This table covers 12 crystals with the wurtzite structure. It shows the elastic constant C11 and lattice parameter c of each. The values were computed with PBE, using CP2K 2026.2.

```
crystal  C11 (GPa)   c (Å)
ZnO            185  5.3143
InN            197  5.8163
CdO            120  5.8316
AlP            151  6.3872
SiGe           157  6.5309
ZnSe            94  6.6682
CdS             78  6.8537
InP            103  6.9206
InAs            83  7.1936
GePb            64  7.4841
InSb            64  7.7241
InBi            50  7.9472
```

The elastic constant C11 mostly falls as the lattice parameter c grows. A few crystals may break this pattern. Compare SiGe with CdO. The lattice parameter c is larger for SiGe, at 6.5309 Å against 5.8316 Å. The elastic constant C11 of SiGe, 157 GPa, is nevertheless higher than that of CdO, 120 GPa. Only one element differs along InN 197 GPa, InP 103 GPa, InAs 83 GPa, InSb 64 GPa, InBi 50 GPa. It moves down the periodic table within its group. The elastic constant C11 goes down each time.